Using PET-MAD-S 1.6+D3(BJ) as implemented in UPET 0.3.1, we computed the formation energy and volume per atom of 14 crystals that contain calcium. The table below summarizes these values. The mean atomic mass is included for reference and is obtained from the formula alone, not from the calculations.

| crystal | structure | formation energy (eV/atom) | mean atomic mass (u) | volume per atom (Å³) |
|---|---|---|---|---|
| CaLiAlF6 | P-31c | -3.9055 | 20.89 | 11.45 |
| Ca2PbF6 | P-3m1 | -3.7195 | 44.59 | 14.66 |
| Ca2MgCdF8 | Pmm2 | -3.6969 | 30.74 | 12.33 |
| Ca2SnPbF8 | P4mm | -3.2675 | 46.50 | 14.93 |
| Ba3CaBr8 | Pm-3m | -2.6772 | 90.94 | 35.52 |
| Ca2CdSnCl8 | P4mm | -1.8441 | 49.57 | 27.15 |
| Rb2CaH2Cl2 | P4/mmm | -1.4996 | 40.56 | 29.08 |
| Na2CaH2Cl2 | P4/mmm | -1.3088 | 22.71 | 22.97 |
| SrCa2SbN | P4/mmm | -1.2917 | 60.71 | 24.09 |
| CaAgP | P-62m | -0.9104 | 59.64 | 19.45 |
| CaZnAsI | P3m1 | -0.8933 | 76.82 | 31.25 |
| Ca2Mg4Bi3P | Cm | -0.7824 | 83.53 | 27.28 |
| Cs5Ca2As3 | I4/mmm | -0.7364 | 96.95 | 38.36 |
| CaMgZn4As4 | P2/m | -0.6249 | 62.56 | 19.55 |

Of all the entries, Cs5Ca2As3 reaches the largest volume per atom, 38.36 Å³, whereas CaLiAlF6 shows the smallest, 11.45 Å³. Crystals with a higher mean atomic mass tend to have a larger volume per atom as well.

An exception is CaMgZn4As4: its mean atomic mass is higher than that of Rb2CaH2Cl2 (62.56 u against 40.56 u), yet its volume per atom is smaller (19.55 Å³ against 29.08 Å³). The comparison of Ca2PbF6 with Na2CaH2Cl2 departs from the tendency as well, since Ca2PbF6 has the higher mean atomic mass, 44.59 u compared with 22.71 u, while its volume per atom is smaller, at 14.66 Å³ against 22.97 Å³. For the 4 crystals that contain fluorine, the mean volume per atom comes to 13.34 Å³, against 27.47 Å³ for all others.